Calculated density and formation energy for crystals that contain tungsten

The following density and formation energy values were obtained from VASP calculations with PBEsol. The set comprised 9 crystals that contain tungsten. The mean atomic mass was not a result of the calculations. It followed from the chemical formula. The results said nothing about whether all of these crystals could be made. Several were purely hypothetical.

```
crystal     structure  density (g/cm³)  formation energy (eV/atom)  mean atomic mass (u)
TaRu9W2         P-3m1             14.4                       −0.08                121.52
ZrHfV2W2         Pmma             12.1                       −0.10                123.21
W3P2N             R32             13.4                       −0.19                104.58
Al10WMo          P312              5.0                       −0.20                 45.80
HfW7N8           Cmmm             15.9                       −0.23                 98.59
V3Ir4W           Imm2             16.6                       −0.43                138.19
Nb2W2As3P5         Cm              8.1                       −0.51                 77.76
TaWN2           P-3m1             15.9                       −0.77                 98.20
W2SiGeO8         Cmm2              8.4                       −1.99                 49.70
```

Of all entries, V3Ir4W had the highest density (16.6 g/cm³) and Al10WMo the lowest (5.0 g/cm³). Crystals with a higher density generally had a higher mean atomic mass as well.

The trend did not hold for TaWN2 compared with ZrHfV2W2. Although TaWN2 had the higher density (15.9 g/cm³ versus 12.1 g/cm³), its mean atomic mass (98.20 u) was lower than that of ZrHfV2W2 (123.21 u). The lower density of ZrHfV2W2 compared with TaWN2 came from its volume per atom of 16.884 Å³, against 10.285 Å³. Density equals mean atomic mass divided by volume per atom, so the larger volume outweighed the heavier atoms of ZrHfV2W2. A mean density of 15.1 g/cm³ was found for the 3 crystals that contain nitrogen, compared with 10.8 g/cm³ for the remainder.